Films that contain nitrogen, calculated density of states near the Fermi level and work function

This entry records density of states near the Fermi level and work function for 10 films that contain nitrogen. None of the values are measured: each comes from an AM05 calculation in SIESTA. These runs used structures relaxed previously with PBEsol.

| crystal | crystal structure | film | DOS within 0.2 eV of the Fermi level (states/eV per atom) | work function (eV) |
|---|---|---|---|---|
| HfTiN(100) | Pmn2_1 | 7.8 Å | 0.8 | 2.60 |
| ZrNbN2(11-20) | P-6m2 | 4.6 Å | 0.7 | 3.11 |
| TiMoN2(10-10) | P-3m1 | 4.9 Å | 0.6 | 3.97 |
| TiN(001) | rock salt | 8.4 Å | 0.5 | 2.61 |
| HfTi2N3(10-10) | P-3m1 | 5.3 Å | 0.5 | 3.68 |
| Zr2VCN2(010) | Imm2 | 4.5 Å | 0.5 | 2.29 |
| ZrN(110) | rock salt | 11.3 Å | 0.4 | 2.15 |
| AlWN2(11-20) | P3m1 | 4.5 Å | 0.2 | 3.27 |
| Hf3C2N(010) | Immm | 9.1 Å | 0.2 | 3.04 |
| ScN(110) | rock salt | 7.9 Å | 0.1 | 2.68 |

As far as this table goes, knowing the work function of a crystal tells one little about its density of states near the Fermi level. Work function hardly separates HfTiN(100) from TiN(001) (2.60 eV and 2.61 eV), whereas density of states near the Fermi level does so clearly (0.8 states/eV per atom and 0.5 states/eV per atom). Of the crystals listed, HfTiN(100) has the highest density of states near the Fermi level, at 0.8 states/eV per atom, whilst ScN(110) has the lowest, at 0.1 states/eV per atom. Averaged over the 4 crystals that contain titanium, the density of states near the Fermi level is 0.6 states/eV per atom. For the remainder the average is 0.3 states/eV per atom.